Below are density, volume per atom and transverse speed of sound of 10 crystals with the Heusler structure. They come from optB88-vdW calculations run in VASP 6.6.1. No calculation was needed for the mean atomic mass. The formula gives it.

```
crystal  density (g/cm³)  mean atomic mass (u)  volume per atom (Å³)  transverse speed of sound (km/s)
Li2TiAl             2.50                  22.2                 14.75                             4.253
Al2CoNi             6.02                  42.9                 11.82                             3.137
LiAlAg2             6.55                  62.4                 15.82                             2.219
Mg2AuAs             7.05                  80.1                 18.88                             2.009
NbAlRu2             9.05                  80.5                 14.78                             3.558
AlRu2Mo             9.44                  81.3                 14.30                             2.813
TaAlRu2            11.53                 102.5                 14.77                             3.345
TiTaW2             14.99                 149.1                 16.51                             1.980
TaNbW2             15.69                 160.4                 16.97                             2.261
TaW2Mo             16.24                 161.1                 16.47                             2.607
```

For the transverse speed of sound, TiTaW2 marks the low end of the table and Li2TiAl the high end. On the whole, the transverse speed of sound drops as the volume per atom rises. The tendency does not hold for NbAlRu2 and AlRu2Mo. NbAlRu2 has a larger volume per atom (14.78 Å³ vs. 14.30 Å³). Its transverse speed of sound is nonetheless higher (3.558 km/s vs. 2.813 km/s). For the 6 crystals that contain aluminium, the mean transverse speed of sound is 3.221 km/s. For the rest it is 2.214 km/s.